### Computed maximum atomic spin moment and density of states near the Fermi level across crystals of three elements

For this screening we calculated the maximum atomic spin moment and density of states near the Fermi level of 9 crystals of three elements using LDA as implemented in Quantum ESPRESSO, and the results are collected in the table. All calculations start from structures relaxed earlier with PBE.

| crystal | max. spin moment of an atom (μB) | DOS within 0.2 eV of the Fermi level (states/eV per atom) |
|---|---|---|
| Nb2Ni3Ag (R-3m) | 0.00 | 1.6 |
| Co2Ni3O5 (R-3m) | 2.30 | 1.4 |
| Co2Cu3O5 (R-3m) | 2.23 | 1.3 |
| CsCuCl3 (P6_3/mmc) | 0.52 | 0.9 |
| FeNiB2 (I-4m2) | 0.95 | 0.7 |
| YTiO3 (P3m1) | 0.49 | 0.5 |
| AlFe2B2 (Cmmm) | 1.20 | 0.5 |
| Mn2CoPd (P4/mmm) | 3.37 | 0.5 |
| GaCuO2 (P3m1) | 0.04 | 0.4 |

At the top of the range, the density of states near the Fermi level of Nb2Ni3Ag is highest, at 1.6 states/eV per atom. At the bottom sits GaCuO2, with 0.4 states/eV per atom. There is no clear link between the density of states near the Fermi level and the maximum atomic spin moment in these results. Averaged over the 3 crystals that contain nickel, the density of states near the Fermi level is 1.2 states/eV per atom. For the others it is 0.7 states/eV per atom.